**Values of density and volume per atom obtained for crystals of space group Pm that contain sulfur**

Using UPET with PET-MAD-S 1.6+D3(BJ), the density and volume per atom were computed for 12 crystals of space group Pm that contain sulfur. The table below summarises the results. The mean atomic mass did not come from the calculations. It was obtained directly from the formula of each crystal.

```json
[
  {"crystal": "Mo4SeS7", "density (g/cm³)": 5.215, "mean atomic mass (u)": 57.3, "volume per atom (Å³)": 18.2},
  {"crystal": "Zn4Se3S", "density (g/cm³)": 5.100, "mean atomic mass (u)": 66.3, "volume per atom (Å³)": 21.6},
  {"crystal": "GeSnSe2S2", "density (g/cm³)": 5.028, "mean atomic mass (u)": 68.9, "volume per atom (Å³)": 22.8},
  {"crystal": "MgCd7Te2Se2S4", "density (g/cm³)": 5.075, "mean atomic mass (u)": 84.5, "volume per atom (Å³)": 27.7},
  {"crystal": "Hf2Se3S3", "density (g/cm³)": 6.538, "mean atomic mass (u)": 86.3, "volume per atom (Å³)": 21.9},
  {"crystal": "As4Se3SI4", "density (g/cm³)": 5.187, "mean atomic mass (u)": 89.7, "volume per atom (Å³)": 28.7},
  {"crystal": "In2Sb2SeS", "density (g/cm³)": 5.151, "mean atomic mass (u)": 97.4, "volume per atom (Å³)": 31.4},
  {"crystal": "W3MoSe6S2", "density (g/cm³)": 8.182, "mean atomic mass (u)": 98.8, "volume per atom (Å³)": 20.0},
  {"crystal": "Sb4Te2Se3S", "density (g/cm³)": 5.914, "mean atomic mass (u)": 101.1, "volume per atom (Å³)": 28.4},
  {"crystal": "Sb4Se3SI4", "density (g/cm³)": 5.556, "mean atomic mass (u)": 105.3, "volume per atom (Å³)": 31.5},
  {"crystal": "Bi2Sb2Te2Se3S", "density (g/cm³)": 6.738, "mean atomic mass (u)": 118.6, "volume per atom (Å³)": 29.2},
  {"crystal": "Bi4Se3SI4", "density (g/cm³)": 6.855, "mean atomic mass (u)": 134.4, "volume per atom (Å³)": 32.6}
]
```

The table showed a tendency for the volume per atom to be larger in crystals where the mean atomic mass was higher. One exception was W3MoSe6S2, whose mean atomic mass of 98.8 u was higher than the 84.5 u of MgCd7Te2Se2S4, while its volume per atom, 20.0 Å³, was smaller than that of MgCd7Te2Se2S4, 27.7 Å³. The volume per atom ranged from 18.2 Å³ for Mo4SeS7 to 32.6 Å³ for Bi4Se3SI4. The crystals In2Sb2SeS and W3MoSe6S2 had nearly the same mean atomic mass (97.4 u and 98.8 u) but clearly different values of volume per atom (31.4 Å³ and 20.0 Å³).